# Calculated values of defect formation energy and outward shift of the neighbours for point defects in crystals that contain aluminium

Listed below are the defect formation energy and outward shift of the neighbours of 16 point defects in crystals that contain aluminium, as calculated with MACE-MPA-0 in MACE 0.3.16.

```
crystal     crystal structure                                                                  defect  defect formation energy (eV)  mean outward shift of neighbours (Å)
AlGaB2N4                 P3m1                        Al-on-B antisite (4-fold site), cell of 32 atoms                        -0.799                                  0.17
Ti3Mn8Al                 P3m1                              Mn vacancy (site 1 of 4), cell of 35 atoms                         2.744                                 -0.03
Al4Ni2AgRu             P4/mmm                                            Ag vacancy, cell of 31 atoms                         0.048                                 -0.14
AlGa7P8                  P3m1                        Al-on-P antisite (site 1 of 8), cell of 48 atoms                         1.960                                  0.06
NbAlO4                  I-4m2                                     Nb-on-Al antisite, cell of 30 atoms                         1.134                                  0.09
Al2SiO5                   P-1                              O vacancy (site 5 of 10), cell of 31 atoms                         7.401                                  0.04
La3AlO                  Pm-3m                                            Al vacancy, cell of 39 atoms                         2.241                                  0.07
AlIn2N3                  P3m1                       In-on-Al antisite (site 2 of 2), cell of 36 atoms                         2.239                                  0.21
Al3In                  I4/mmm                                            In vacancy, cell of 35 atoms                         0.277                                 -0.13
InAlN2                   R-3m  In vacancy, −0.5% biaxial strain in the (0001) plane, cell of 27 atoms                         1.302                                  0.13
AlGa7As8                   Cm                              Ga vacancy (site 4 of 5), cell of 31 atoms                         2.484                                 -0.26
AlGa5PN5                   R3                               N vacancy (site 1 of 3), cell of 23 atoms                         2.256                                  0.02
AlGaIn2Sb4                 Pm                                     Al-on-Ga antisite, cell of 32 atoms                         0.002                                 -0.01
AlIn3O6                    R3                                     In-on-Al antisite, cell of 40 atoms                         3.771                                  0.18
TiAl6W                   C2/m         W-on-Al antisite (next to 8 Al, 1 Ti and 3 W), cell of 24 atoms                         1.367                                 -0.01
TiTaAlC                 P-3m1                                            Ta vacancy, cell of 31 atoms                         4.001                                  0.00
```

When the crystals are compared by defect formation energy, no consistent pattern in the outward shift of the neighbours emerges. A mean defect formation energy of 3.637 eV is obtained for the 4 crystals that contain oxygen, and one of 1.490 eV for the rest. Despite almost equal defect formation energies, 2.239 eV for the In-on-Al antisite in AlIn2N3 and 2.256 eV for the N vacancy in AlGa5PN5, the two differ markedly in outward shift of the neighbours: 0.21 Å against 0.02 Å. The highest defect formation energy in the table is found for the O vacancy in Al2SiO5 (7.401 eV), and the lowest defect formation energy for the Al-on-B antisite in AlGaB2N4 (-0.799 eV).